# The outward shift of the neighbours and density of states near the Fermi level of point defects in crystals that contain silicon

The table below lists the calculated outward shift of the neighbours and density of states near the Fermi level of 9 point defects in crystals that contain silicon, obtained with PBEsol in the unnamed plane-wave code.

<table>
<tr><th>crystal</th><th>crystal structure</th><th>defect</th><th>mean outward shift of neighbours (Å)</th><th>DOS within 0.4 eV of the Fermi level (states/eV per atom)</th></tr>
<tr><td>Si7Ge2SnC6</td><td>Pm</td><td>C vacancy (site 5 of 6), cell of 31 atoms</td><td>-0.25</td><td>0.118</td></tr>
<tr><td>MoSiC2</td><td>P3m1</td><td>Mo vacancy (site 2 of 2), cell of 31 atoms</td><td>0.01</td><td>0.417</td></tr>
<tr><td>LaCoSi</td><td>P4/nmm</td><td>Co-on-Si antisite, cell of 24 atoms</td><td>-0.05</td><td>0.850</td></tr>
<tr><td>WSiC2</td><td>R3m</td><td>Si-on-C antisite (4-fold site), cell of 28 atoms</td><td>0.34</td><td>0.442</td></tr>
<tr><td>SiGeSn</td><td>P3m1</td><td>Sn vacancy (next to 4 Ge), cell of 23 atoms</td><td>-0.62</td><td>0.333</td></tr>
<tr><td>SrAg2Si2</td><td>I4/mmm</td><td>Si vacancy, cell of 24 atoms</td><td>0.05</td><td>0.353</td></tr>
<tr><td>Si2GeSn</td><td>P3m1</td><td>Sn-on-Ge antisite, cell of 36 atoms</td><td>0.13</td><td>0.080</td></tr>
<tr><td>HfTiSi4</td><td>C2/m</td><td>Si vacancy (next to 2 Hf, 2 Si and 4 Ti), cell of 35 atoms</td><td>-0.06</td><td>0.269</td></tr>
<tr><td>Ni8Si3Ge</td><td>Pm</td><td>Ni vacancy (site 6 of 8), cell of 23 atoms</td><td>-0.03</td><td>0.451</td></tr>
</table>

Within this table, the outward shift of the neighbours and the density of states near the Fermi level show no clear relation to each other.